### Screening crystals of the Cu3Au type by elastic constant C12, shear modulus and mean nearest-neighbour distance

The elastic constant C12, shear modulus and mean nearest-neighbour distance shown below for 9 crystals of the Cu3Au type were calculated with PET-OMat-S, with every run done in UPET 0.3.1.

```
crystal,C12 (GPa),shear modulus (GPa),mean nearest-neighbour distance (Å)
LaPb3,34.1,17.8,3.5232
LaGa3,44.9,28.4,3.1666
MgAg3,65.0,26.0,2.9390
HfAg3,98.1,17.0,2.9968
ScNi3,117.4,66.9,2.6172
Cu3Pd,134.4,55.9,2.6234
CoPt3,177.2,80.5,2.7452
Ru3W,227.4,155.2,2.7286
NiW3,273.0,63.0,2.7607
```

LaPb3 has the largest mean nearest-neighbour distance in the set, at 3.5232 Å, while the smallest mean nearest-neighbour distance belongs to ScNi3, at 2.6172 Å. On the whole, the larger the mean nearest-neighbour distance, the lower the shear modulus.

CoPt3 goes against the trend when set beside Cu3Pd. Its mean nearest-neighbour distance is larger, 2.7452 Å against 2.6234 Å, while its shear modulus is higher, 80.5 GPa against 55.9 GPa. Compare CoPt3 (mean nearest-neighbour distance 2.7452 Å, shear modulus 80.5 GPa) with Ru3W (mean nearest-neighbour distance 2.7286 Å, shear modulus 155.2 GPa). The mean nearest-neighbour distance nearly agrees, while the shear modulus does not.